For 9 crystals of four elements, the mean nearest-neighbour distance and density were calculated with optB88-vdW using SIESTA 5.4.2, and the results are collected below. Unlike the calculated columns, the mean atomic mass comes from the formula.

\begin{tabular}{lrrrr}
\hline
crystal & structure & mean nearest-neighbour distance (Å) & density (g/cm³) & mean atomic mass (u) \\
\hline
Mg2VGaP4 & I-4 & 2.37 & 2.7 & 36.6 \\
SiSnPb2Cl12 & C2 & 2.46 & 3.5 & 61.7 \\
Ga2In2SbAs3 & R3m & 2.60 & 5.2 & 89.5 \\
Ti2NbMoO8 & C2/m & 1.99 & 5.1 & 34.4 \\
Ag3Au7Sn2Bi3 & P3m1 & 2.86 & 12.0 & 171.1 \\
NaLi2Bi3S6 & C2/m & 2.79 & 5.2 & 71.3 \\
ZrHfTi2O8 & I-4 & 1.91 & 6.3 & 41.1 \\
LaTaN2O & Fmmm & 2.16 & 9.0 & 72.8 \\
Al2GaInP4 & Pm & 2.42 & 3.3 & 45.3 \\
\hline
\end{tabular}

The mean nearest-neighbour distance is usually larger where the mean atomic mass is higher. Exceptions exist. One is LaTaN2O, whose mean atomic mass of 72.8 u is higher than the 61.7 u of SiSnPb2Cl12, while its mean nearest-neighbour distance of 2.16 Å is smaller than the 2.46 Å of SiSnPb2Cl12. Of all entries, Ag3Au7Sn2Bi3 has the largest mean nearest-neighbour distance, at 2.86 Å, and ZrHfTi2O8 the smallest mean nearest-neighbour distance, at 1.91 Å.